On the minimum direct gap, mean nearest-neighbour distance and density of crystals of space group P6_3/mmc

The following table gives the calculated minimum direct gap, mean nearest-neighbour distance and density of 9 crystals of space group P6_3/mmc. The calculations were carried out with PBEsol in the unnamed code.

| crystal | minimum direct gap (eV) | mean nearest-neighbour distance (Å) | density (g/cm³) |
|---|---|---|---|
| LiLaO2 | 3.332 | 1.94 | 4.2 |
| BaZrO3 | 3.143 | 2.22 | 6.1 |
| CoAgO2 | 0.418 | 1.95 | 7.7 |
| Ba3BPO3 | 1.663 | 2.13 | 4.8 |
| LiO | 2.212 | 1.78 | 2.4 |
| MgMoN2 | 1.648 | 2.12 | 6.4 |
| LiYO2 | 3.362 | 1.90 | 3.6 |
| LiScO2 | 3.776 | 1.85 | 2.8 |
| ZnMoN2 | 1.545 | 2.12 | 8.1 |

Among the crystals listed, LiScO2 has the largest minimum direct gap, at 3.776 eV, whereas the smallest minimum direct gap, 0.418 eV, belongs to CoAgO2. In general, a larger minimum direct gap is accompanied by a lower density, although the relation is not strict. Comparison of LiLaO2 with LiO shows a departure from this pattern. The minimum direct gap of LiLaO2 is larger (3.332 eV compared with 2.212 eV), whereas its density is higher (4.2 g/cm³ compared with 2.4 g/cm³). Averaged over the 4 crystals that contain lithium, the minimum direct gap amounts to 3.171 eV. For the rest of the table the corresponding mean is 1.683 eV.